**Results for crystals that contain zirconium: band gap and effective hole mass**

All values in the table come from PBEsol calculations in GPAW 26.7.0, and they cover the band gap and effective hole mass of 13 crystals that contain zirconium. The crystal structures were relaxed with PBE before these calculations.

```
crystal     structure  band gap (eV)  hole mass (mₑ)
ZrSi2GeO8          Pm           1.46           1.720
Zr2HfTiS8       P-4m2           0.30           0.273
KZrTiBiO6          Cm           3.00           0.962
ZrHfTiO6         P3m1           1.83           0.703
ZrHfTi2S8          P1           0.49           0.388
ZrTiPb2O6        I4/m           2.08           0.685
ZrTiSiSnO8        P-1           1.63           1.836
Sr2ZrHfO6        I4/m           3.74           2.279
ZrHfO4           Cmmm           3.52           2.006
ZrSn3S8          R-3m           0.57           0.959
ZrHfTiSiO8      I-4m2           3.64           4.414
ZrHf3O8         P-43m           4.12           1.730
ZrHfGeO6         P3m1           1.94           0.962
```

Of all the crystals here, ZrHfTiSiO8 has the largest effective hole mass (4.414 mₑ) and Zr2HfTiS8 the smallest (0.273 mₑ). Broadly speaking, a crystal with a larger effective hole mass also has a larger band gap, but the pattern is not strict. Against this, ZrSi2GeO8 has a larger effective hole mass than ZrTiPb2O6 (1.720 mₑ against 0.685 mₑ), while its band gap is smaller: 1.46 eV against 2.08 eV. With 1.720 mₑ for ZrSi2GeO8 and 1.730 mₑ for ZrHf3O8, the effective hole mass is close, but the band gap comes out at 1.46 eV and 4.12 eV respectively.

Calculations of this kind don't show whether all of these crystals can actually be made, and some of them exist only on paper.